### Calculated bulk modulus, formation energy, density and volume per atom across crystals of space group P-43m

The table lists 7 crystals of space group P-43m. For each one it gives the bulk modulus, formation energy, density and volume per atom. All values were calculated with PBE in the unnamed code.

\begin{tabular}{lrrrr}
\hline
crystal & bulk modulus (GPa) & formation energy (eV/atom) & density (g/cm³) & volume per atom (Å³) \\
\hline
LuSc3Au4Sn4 & 88.14 & -0.773 & 9.29 & 23.4 \\
Na3CuCl4 & 21.84 & -1.427 & 2.08 & 27.3 \\
Si3Ge4Sn & 64.48 & 0.066 & 4.31 & 23.7 \\
NbAg3Se4 & 21.06 & -0.448 & 4.98 & 30.5 \\
Hg4Te3Se & 35.92 & -0.173 & 7.45 & 35.2 \\
Ca4Mg3Ge4Pb & 36.42 & -0.417 & 3.71 & 27.3 \\
Ge3As4 & 47.72 & 0.003 & 5.11 & 24.0 \\
\hline
\end{tabular}

Crystals with a higher bulk modulus mostly have a smaller volume per atom. The rule is not strict, though. The tendency does not hold for Hg4Te3Se and Na3CuCl4. With 35.92 GPa against 21.84 GPa, Hg4Te3Se has the higher bulk modulus, but with 35.2 Å³ against 27.3 Å³, its volume per atom is larger. Compare Hg4Te3Se and Ca4Mg3Ge4Pb. Their bulk modulus barely differs: 35.92 GPa against 36.42 GPa. Their volume per atom does: 35.2 Å³ against 27.3 Å³. At the top for bulk modulus stands LuSc3Au4Sn4, with 88.14 GPa. At the bottom stands NbAg3Se4, with 21.06 GPa.

PBE tends to overestimate volumes slightly. The densities it gives are slightly low for the same reason.